**Computed volume per atom and band gap, crystals that contain gallium**

Here we list 6 crystals that contain gallium together with their volume per atom and band gap. The values are results of PBEsol calculations that we run in VASP.

```
crystal,structure,volume per atom (Å³),band gap (eV)
Al6GaAs7,I-4m2,22.9,1.32
AlGa4As4P,R3m,22.2,0.80
Ga2Au,antifluorite,18.8,0.00
Nb5CrGa2,P-4m2,16.0,0.00
GaB2SbN2,Cm,14.9,0.17
GaAuSn2O6,R3,12.0,0.00
```

Crystals with a larger band gap mostly have a larger volume per atom as well. One departure is seen for GaB2SbN2, whose band gap of 0.17 eV is larger than the 0.00 eV of Ga2Au, while its volume per atom of 14.9 Å³ is smaller than the 18.8 Å³ of Ga2Au.

Expect the PBEsol band gaps to fall below measured ones in most cases.